Mean nearest-neighbour distance and surface energy of films with (11-20) faces

The table lists mean nearest-neighbour distance and surface energy for 12 films with (11-20) faces, calculated with SevenNet-l3i5 in SevenNet 0.13.0.

```
crystal,crystal structure,film,mean nearest-neighbour distance (Å),surface energy (J/m²)
AlGa2N3(11-20),P3m1,4.8 Å,1.8670,1.9
MgFeB4(11-20),P6/mmm,4.5 Å,1.9084,2.0
ZrB2(11-20),P6/mmm,9.4 Å,2.0200,2.4
NiIrSi4(11-20),R-3m,3.9 Å,2.3151,1.2
ZnSiAsP(11-20),R3m,3.9 Å,2.3239,0.5
Na3N(11-20),P6/mmm,8.9 Å,2.3873,0.2
Al3As2P(11-20),P3m1,8.0 Å,2.4021,0.7
Ta2AsP(11-20),P-6m2,10.1 Å,2.5424,1.9
PdTeSe(11-20),P3m1,7.9 Å,2.5933,0.4
HgZnTe2(11-20),R3m,11.3 Å,2.6962,0.1
HgCdTe2(11-20),P3m1,11.5 Å,2.8322,0.1
NaBiTe2(11-20),R-3m,9.0 Å,2.9839,0.2
```

For the 4 crystals that contain tellurium, the mean surface energy comes to 0.2 J/m². The other crystals give 1.3 J/m². Crystals with a larger mean nearest-neighbour distance mostly have a lower surface energy.

An exception: Ta2AsP(11-20) has a larger mean nearest-neighbour distance than ZnSiAsP(11-20) (2.5424 Å, 2.3239 Å), while its surface energy of 1.9 J/m² is higher than the 0.5 J/m² of ZnSiAsP(11-20). Likewise, ZrB2(11-20) does not follow the tendency when set against AlGa2N3(11-20). Its mean nearest-neighbour distance is larger (2.0200 Å compared with 1.8670 Å), and still its surface energy is higher (2.4 J/m² compared with 1.9 J/m²).